Crystals that contain calcium: shear modulus, minimum optical phonon frequency and mean nearest-neighbour distance

For 15 crystals that contain calcium I ran PET-OMAD-S calculations in UPET. The table shows the resulting shear modulus, minimum optical phonon frequency and mean nearest-neighbour distance. The mean atomic mass in the table is taken from the formula and is not a calculation result.

```
crystal,structure,shear modulus (GPa),mean atomic mass (u),min. optical phonon at Γ (cm⁻¹),mean nearest-neighbour distance (Å)
Ca4Au2PbBi,R-3m,17,121.3,32,3.1157
CaAuSb,half-Heusler,32,119.6,106,2.9027
BaCaSb4,Pm,20,110.7,46,3.0750
CaRu2Ge2,I4/mmm,51,77.5,124,2.5830
Ca4Li2PbBi,R-3m,18,73.8,50,3.2604
Ca2GaSb,Amm2,23,67.9,71,2.9592
Ca2Hf2SiCl5,Immm,19,64.2,52,2.6179
Ca6AlAu,C2/m,13,58.1,-36,3.0817
Ca2AlSb,Amm2,23,57.2,95,2.9855
CaTa2O6,P-31m,52,55.3,27,2.0317
CaYGeH,P-6m2,23,50.7,104,2.4763
CaAl2GaAs,P3m1,24,47.7,82,2.6082
Ca6SbPCl6,P4/mmm,25,43.3,53,2.8229
CaSi2,R-3m,44,32.1,169,2.6225
CaAl2,I4/mmm,20,31.3,169,2.9249
```

I get the highest shear modulus for CaTa2O6, 52 GPa, and the lowest shear modulus for Ca6AlAu, 13 GPa. In general, the shear modulus goes down as the mean nearest-neighbour distance goes up. Where the mean nearest-neighbour distance is larger, the shear modulus tends to be lower. I'd point to CaAuSb and CaYGeH as one exception. The mean nearest-neighbour distance is 2.9027 Å for CaAuSb and 2.4763 Å for CaYGeH, while the shear modulus is 32 GPa for CaAuSb and 23 GPa for CaYGeH, so the shear modulus of CaAuSb is higher despite its larger mean nearest-neighbour distance. I find almost equal mean nearest-neighbour distance values for CaAl2GaAs and CaSi2, 2.6082 Å and 2.6225 Å, but a clear gap in the shear modulus, 24 GPa against 44 GPa.

I should point out the negative entries in the table. They are imaginary phonon frequencies, and they show that the structure is not stable in this form.